In a series of PySCF calculations with PBE, the ionisation energy and band gap were determined for 6 films with (001) faces, and the table summarizes the outcome. All calculations start from crystal structures that had been relaxed beforehand with PBEsol.

| crystal | crystal structure | film | ionisation energy (eV) | band gap (eV) |
|---|---|---|---|---|
| SnS2(001) | Fd-3m | 10.3 Å | 5.89 | 0.9 |
| CsI(001) | rock salt | 15.3 Å | 5.42 | 4.0 |
| RuSe2(001) | Pa-3 | 8.9 Å | 4.88 | 0.6 |
| Ge(001) | diamond | 8.5 Å, H-capped | 4.87 | 1.2 |
| CaS(001) | rock salt | 8.5 Å | 4.84 | 2.6 |
| PbS(001) | rock salt | 14.8 Å | 4.17 | 0.7 |

Comparing the band gap with the ionisation energy, we find no consistent pattern in these data. The ionisation energy of SnS2(001), 5.89 eV, is the highest in the set, whereas that of PbS(001), 4.17 eV, is the lowest.